### A table of maximum shift of a host atom, defect formation energy and outward shift of the neighbours for chlorine vacancies

We calculated the maximum shift of a host atom, defect formation energy and outward shift of the neighbours of 6 chlorine vacancies with PET-OMat-S, using UPET, and collected the results in the table.

```
crystal,crystal structure,defect,max. shift of a host atom (Å),defect formation energy (eV),mean outward shift of neighbours (Å)
Li6VCl8,Fm-3m,"Cl vacancy (6-fold site), cell of 29 atoms",0.203,4.71,0.18
Cs4PCl,Pmc2_1,"Cl vacancy, cell of 23 atoms",0.222,4.36,0.07
YClO,P4/nmm,"Cl vacancy, cell of 23 atoms",0.234,3.92,-0.05
Cs2CrAgCl6,P-3m1,"Cl vacancy, cell of 29 atoms",0.269,2.29,0.14
ZrBrCl,P4/nmm,"Cl vacancy, cell of 23 atoms",0.932,2.08,-0.93
CoCl2,–,"Cl vacancy, sheet, cell of 35 atoms",0.342,1.74,0.34
```

Among these crystals, the Cl vacancy in CoCl2 has the lowest defect formation energy (1.74 eV) and the Cl vacancy in Li6VCl8 the highest (4.71 eV). Crystals with a larger maximum shift of a host atom mostly have a lower defect formation energy. An exception is the Cl vacancy in ZrBrCl: its maximum shift of a host atom is larger than that of the Cl vacancy in CoCl2 (0.932 Å against 0.342 Å), yet its defect formation energy is higher (2.08 eV against 1.74 eV).

Each defect is neutral, and any atom added or removed comes from or goes to the pure element.